# Formation energies of crystals of space group C2/m

The following table holds calculated values. It gives the formation energies for 13 crystals of space group C2/m. The calculations used PBE in Quantum ESPRESSO 7.5. Mean atomic mass comes directly from the formula. The calculations do not produce it.

| crystal | mean atomic mass (u) | formation energy (eV/atom) |
|---|---|---|
| ScAlN2 | 25.0 | -1.4698 |
| Mg5Cd | 39.0 | -0.0435 |
| Li2Se3C | 43.8 | -0.1762 |
| La2AlRuO6 | 50.2 | -2.6582 |
| Zr7C3N4 | 52.2 | -1.4465 |
| NiWSi4 | 59.1 | -0.1744 |
| Li2Au3F6 | 65.3 | -1.3041 |
| Ca4ScNbSe8 | 66.4 | -1.4189 |
| AlGaSe3 | 66.7 | -0.6351 |
| Al5Co2Pt3 | 83.8 | -0.7852 |
| Ta5NbC6 | 89.1 | -0.6551 |
| Ba4ScNbSe8 | 94.2 | -1.6329 |
| Hf5C2N3 | 95.8 | -1.5002 |

Mg5Cd has the highest formation energy in the table, at -0.0435 eV/atom. La2AlRuO6 has the lowest, at -2.6582 eV/atom. In this table, the mean atomic mass and the formation energy show no clear relation.